### Crystals of space group P3m1 that contain nickel compared by volume per atom, shear modulus, maximum zone-centre phonon frequency without LO shift and bulk modulus

Below are volume per atom, shear modulus, maximum zone-centre phonon frequency without LO shift and bulk modulus for 14 crystals of space group P3m1 that contain nickel. All values come from EAM calculations run in LAMMPS.

| crystal | volume per atom (Å³) | shear modulus (GPa) | max. phonon at Γ, no LO shift (cm⁻¹) | bulk modulus (GPa) |
|---|---|---|---|---|
| CoNiPd | 12.551 | 55.82 | 263 | 160.2 |
| FeNiPt | 12.133 | 47.58 | 275 | 170.0 |
| CoNiPt | 12.212 | 57.77 | 278 | 187.1 |
| Fe3NiPdPt | 12.114 | 63.09 | 284 | 201.3 |
| Fe3CoNi2 | 11.490 | 49.50 | 291 | 150.0 |
| CoNi2Pd | 12.167 | 55.54 | 291 | 152.1 |
| Fe3Ni2Pt | 11.481 | 64.47 | 299 | 192.2 |
| CoNi2Cu | 11.252 | 68.13 | 302 | 149.5 |
| Fe2Co3Ni | 11.275 | 48.89 | 303 | 150.1 |
| Co3Ni2Pd | 11.836 | 63.79 | 306 | 174.4 |
| Fe2Co5Ni3 | 11.121 | 59.60 | 310 | 166.6 |
| FeCo4Ni | 11.156 | 59.05 | 312 | 169.1 |
| Co5Ni4Pt | 11.396 | 63.80 | 314 | 177.8 |
| Co5Ni2Cu | 11.178 | 67.70 | 314 | 168.2 |

For most crystals, the larger the volume per atom, the lower the maximum zone-centre phonon frequency without LO shift. Compare Co5Ni4Pt and Fe2Co5Ni3. With 11.396 Å³, the volume per atom of Co5Ni4Pt is larger than the 11.121 Å³ of Fe2Co5Ni3, yet its maximum zone-centre phonon frequency without LO shift, 314 cm⁻¹, is higher than 310 cm⁻¹. A further case is Co3Ni2Pd against Fe3Ni2Pt. Although Co3Ni2Pd has the larger volume per atom (11.836 Å³ versus 11.481 Å³), its maximum zone-centre phonon frequency without LO shift is higher, at 306 cm⁻¹ compared with 299 cm⁻¹ for Fe3Ni2Pt.